## Crystals of space group C2/m that contain hydrogen compared by lattice parameter c, density and formation energy

For 6 crystals of space group C2/m that contain hydrogen we have calculated the lattice parameter c, density and formation energy with LDA, using GPAW, and the results are collected in the following table.

```
crystal  c (Å)  density (g/cm³)  formation energy (eV/atom)
BaHfH6    7.17            7.388                      -0.445
SrHfH6    6.78            6.892                      -0.509
HfPbH6    6.75            9.892                      -0.068
CaHfH6    6.41            6.288                      -0.556
Li2HF     4.85            1.810                      -1.809
Li6H5F    4.84            1.176                      -0.953
```

The table suggests that the density generally follows the lattice parameter c: crystals whose lattice parameter c is larger mostly have a density that is higher too. BaHfH6 is one case that doesn't fit. Its lattice parameter c of 7.17 Å is larger than the 6.75 Å of HfPbH6. Its density of 7.388 g/cm³ is lower than the 9.892 g/cm³ of HfPbH6.